Table of density, lattice parameter a and density of states near the Fermi level for crystals of space group R3m that contain nitrogen

In this exercise we work with 14 crystals of space group R3m that contain nitrogen, whose density, lattice parameter a and density of states near the Fermi level were computed at the SCAN level in VASP. Only the mean atomic mass was obtained without calculation, simply from the formula.

```
crystal,density (g/cm³),a (Å),DOS within 0.2 eV of the Fermi level (states/eV per atom),mean atomic mass (u)
TiN,5.4,2.95,0.172,30.94
Ti4AlCN4,5.0,2.99,0.305,28.65
TaNb2VN4,9.5,3.09,0.587,59.22
GaInSbN,6.2,3.89,0.202,80.08
AlInSbN,5.4,3.90,0.207,69.39
TiMoCN,7.1,3.03,0.364,42.46
Ti4VCN4,5.5,2.99,0.442,31.04
ZrHf2CN,10.8,3.26,0.693,94.84
ZrTiCN,6.1,3.17,0.292,41.28
TiNbCN,6.7,3.08,0.336,41.70
Ti3Nb2C2N3,6.4,3.07,0.414,39.55
Ti4MoCN4,6.1,3.01,0.405,35.55
HfTiCN,9.7,3.13,0.289,63.09
InBSbN,6.3,3.64,0.115,65.35
```

At the top of the range stands AlInSbN, with a lattice parameter a of 3.90 Å. At the bottom stands TiN, with 2.95 Å. If the rows are compared pairwise, the one with the larger lattice parameter a usually also has the higher mean atomic mass. AlInSbN runs against this trend. Its lattice parameter a is larger than that of ZrHf2CN (3.90 Å against 3.26 Å), yet its mean atomic mass is lower (69.39 u against 94.84 u). If only the 3 crystals that contain indium are taken, the mean lattice parameter a is 3.81 Å. Without them it is 3.07 Å.